## Table of density and elastic constant C33: crystals of space group P4/mmm

This table holds calculated density and elastic constant C33 for 11 crystals of space group P4/mmm. The calculations were done in UPET 0.3.1 at the PET-OMat-S level.

```
crystal,density (g/cm³),C33 (GPa)
Sc2ZnPb,6.94,73
SrCuO2,5.61,166
MnFe2Pd3,9.46,181
MnCo3,8.43,190
Mn3Fe3Ni4,8.45,206
Ti2CoPt,9.95,211
CuIr2,16.04,218
TiCu2W,10.58,224
Mn2Fe4CoPt,10.11,246
TaCo2Ag,12.36,308
GaInCo6N2,8.60,334
```

On the whole, a higher density goes together with a higher elastic constant C33 in this table. The tendency does not hold for CuIr2 and GaInCo6N2. With 16.04 g/cm³ against 8.60 g/cm³, CuIr2 has the higher density, but with 218 GPa against 334 GPa, its elastic constant C33 is lower.